**Comparing static permittivity, bulk modulus, Debye temperature and electronic permittivity across crystals that contain tin**

We calculated the static permittivity, bulk modulus, Debye temperature and electronic permittivity of 11 crystals that contain tin with PBEsol. The calculations were run in VASP. The results are in the table.

| crystal | structure | static relative permittivity | bulk modulus (GPa) | elastic Debye temperature (K) | electronic relative permittivity |
|---|---|---|---|---|---|
| TiSiGeSnO8 | P1 | 5.5 | 10.58 | 245 | 2.78 |
| Cs2SnCl6 | Fm-3m | 6.1 | 11.09 | 138 | 2.98 |
| Cs2SnBrCl5 | I4mm | 6.4 | 11.07 | 134 | 3.07 |
| Rb4SnS4 | P-43m | 8.7 | 16.58 | 162 | 3.68 |
| Mg2HfSnO6 | R3 | 13.7 | 169.71 | 559 | 4.03 |
| HfSiSn2O8 | Immm | 25.1 | 209.84 | 543 | 4.40 |
| SnSiO4 | I4_1/a | 17.0 | 205.14 | 550 | 4.47 |
| SiSn3O8 | P2 | 13.8 | 208.10 | 574 | 4.50 |
| HfTi2SnO8 | P2 | 19.4 | 184.48 | 423 | 5.15 |
| TiCd2SnO6 | R3 | 17.5 | 152.73 | 389 | 5.42 |
| GeSnS4 | I-4 | 9.6 | 16.77 | 192 | 6.01 |

The highest bulk modulus belongs to HfSiSn2O8, with 209.84 GPa. The lowest bulk modulus belongs to TiSiGeSnO8, with 10.58 GPa. In most cases, a higher bulk modulus goes with a higher static permittivity. There may be exceptions.

SiSn3O8 and HfTi2SnO8 go against this trend. The bulk modulus of SiSn3O8 is higher (208.10 GPa against 184.48 GPa). But its static permittivity is lower (13.8 against 19.4). 7 crystals in the table contain oxygen. Their mean bulk modulus is 162.94 GPa. The other crystals have a mean bulk modulus of 13.88 GPa. HfSiSn2O8 and SiSn3O8 have almost the same bulk modulus, 209.84 GPa and 208.10 GPa. But their static permittivity is clearly different: 25.1 for HfSiSn2O8 and 13.8 for SiSn3O8.

Some of these crystals exist only on paper. The calculations do not show whether all of them can be made.